The change in volume per atom, maximum gap near the Fermi level and distance to the site's neighbours of 6 phosphorus-doped crystals that contain sulfur are listed in the table below. All values were calculated with rev-vdW-DF2 in CP2K 2026.2.

| crystal | crystal structure | defect | change in volume (%) | max. gap near the Fermi level (eV) | mean distance to neighbours (Å) |
|---|---|---|---|---|---|
| Pb3TeSeS | P3m1 | P-doped, cell of 24 atoms | -3.0 | 0.33 | 3.033 |
| PbS | rock salt | P-doped, cell of 32 atoms | -0.7 | 0.25 | 2.966 |
| Pb3SeS2 | I4/mmm | P-doped, cell of 30 atoms | -0.6 | 0.43 | 2.954 |
| W2TeS3 | Pmn2_1 | P-doped, cell of 24 atoms | -2.7 | 0.58 | 2.440 |
| MoSeS | P6_3mc | P-doped, +1.5% biaxial strain in the (0001) plane, cell of 24 atoms | -1.4 | 0.42 | 2.418 |
| WMoS4 | P-6m2 | P-doped, −1% biaxial strain in the (0001) plane, cell of 24 atoms | -1.5 | 0.72 | 2.413 |

The largest maximum gap near the Fermi level in the table is found for P-doped WMoS4 (0.72 eV), and the smallest maximum gap near the Fermi level for P-doped PbS (0.25 eV). An inverse relation between distance to the site's neighbours and maximum gap near the Fermi level is seen: the crystals with a larger distance to the site's neighbours mostly show a smaller maximum gap near the Fermi level. One deviation is seen for P-doped Pb3TeSeS compared with P-doped PbS: the distance to the site's neighbours is larger for P-doped Pb3TeSeS (3.033 Å) than for P-doped PbS (2.966 Å), whereas the maximum gap near the Fermi level of P-doped Pb3TeSeS (0.33 eV) is larger than that of P-doped PbS (0.25 eV). Averaged over the 3 crystals that contain lead, the maximum gap near the Fermi level is 0.34 eV. For the other crystals, the average is 0.57 eV. Nearly matching distances to the site's neighbours (2.418 Å and 2.413 Å) are found for P-doped MoSeS and P-doped WMoS4, yet their maximum gaps near the Fermi level of 0.42 eV and 0.72 eV are clearly distinct.